Crystals that contain oxygen: calculated mean nearest-neighbour distance, minimum optical phonon frequency and maximum zone-centre phonon frequency without LO shift

Gathered in the table are 10 crystals that contain oxygen, together with their mean nearest-neighbour distance, minimum optical phonon frequency and maximum zone-centre phonon frequency without LO shift as calculated with MACE using MACE-MPA-0.

| crystal | mean nearest-neighbour distance (Å) | min. optical phonon at Γ (cm⁻¹) | max. phonon at Γ, no LO shift (cm⁻¹) |
|---|---|---|---|
| CrBO3 (R-3c) | 1.514 | 251.21 | 1147.7 |
| Ba2CrReO6 (Fm-3m) | 2.181 | 115.95 | 605.6 |
| GeSn3O8 (R-3) | 1.993 | 88.45 | 637.0 |
| VO2 (I4_1/amd) | 1.934 | 88.30 | 416.0 |
| TaPbAsO6 (P312) | 1.973 | 65.74 | 715.3 |
| NbRuPb2O6 (P4/mmm) | 2.156 | −96.21 | 618.9 |
| ZrHf2Pb3O9 (P-3m1) | 2.222 | −126.24 | 799.5 |
| KScCo2O6 (P4/mmm) | 2.013 | −223.03 | 614.0 |
| Ba2ZnGeO5 (Pmm2) | 2.069 | −225.66 | 742.5 |
| SrNbAl2O6 (R32) | 1.971 | −281.42 | 789.1 |

Of the crystals in the table, CrBO3 has the highest maximum zone-centre phonon frequency without LO shift, at 1147.7 cm⁻¹, while VO2 has the lowest, at 416.0 cm⁻¹. No consistent connection between the maximum zone-centre phonon frequency without LO shift and the minimum optical phonon frequency emerges from these data. A similar maximum zone-centre phonon frequency without LO shift does not guarantee a similar minimum optical phonon frequency: Ba2CrReO6 and KScCo2O6, with 605.6 cm⁻¹ and 614.0 cm⁻¹, have minimum optical phonon frequencies of 115.95 cm⁻¹ and −223.03 cm⁻¹. It is worth keeping in mind when reading the phonon table that a negative frequency represents an imaginary one, and that such a mode means the structure cannot be stable in this arrangement. Calculations such as these say nothing about whether all of the crystals can be made, and some remain purely hypothetical.